In the table that follows, each of 8 point defects in crystals that contain magnesium is listed with its maximum atomic spin moment and gap between filled and empty levels, as calculated in SIESTA with optB88-vdW. The crystal structures used here had been relaxed beforehand with another method, r2SCAN.

```
crystal	crystal structure	defect	max. spin moment of an atom (μB)	gap between filled and empty levels (eV)
K6MgO4	P6_3mc	K-on-Mg antisite, cell of 44 atoms	0.2	0.0
MgZn2O3	I-4m2	Mg vacancy, cell of 29 atoms	0.3	0.0
Mg2ZnO3	P2_1/m	Zn vacancy, cell of 23 atoms	0.2	0.0
Mg2ZnCd3O6	Cm	Ni-doped, cell of 24 atoms	1.5	0.0
Na2MgC2O6	R-3	B-doped, cell of 44 atoms	0.3	0.1
MgO	rock salt	Au-doped, cell of 32 atoms	0.5	0.4
Mg2Zn3O5	Imm2	Mn-doped, cell of 30 atoms	4.4	0.5
Mg3Te2Se	I-4m2	16.7% Mn	4.4	1.6
```

If we order the crystals by gap between filled and empty levels, the maximum atomic spin moment mostly increases along the list, so a larger gap between filled and empty levels tends to come with a larger maximum atomic spin moment. B-doped Na2MgC2O6 and Ni-doped Mg2ZnCd3O6 go against this tendency. B-doped Na2MgC2O6 has the larger gap between filled and empty levels (0.1 eV against 0.0 eV), yet its maximum atomic spin moment is smaller: 0.3 μB against 1.5 μB.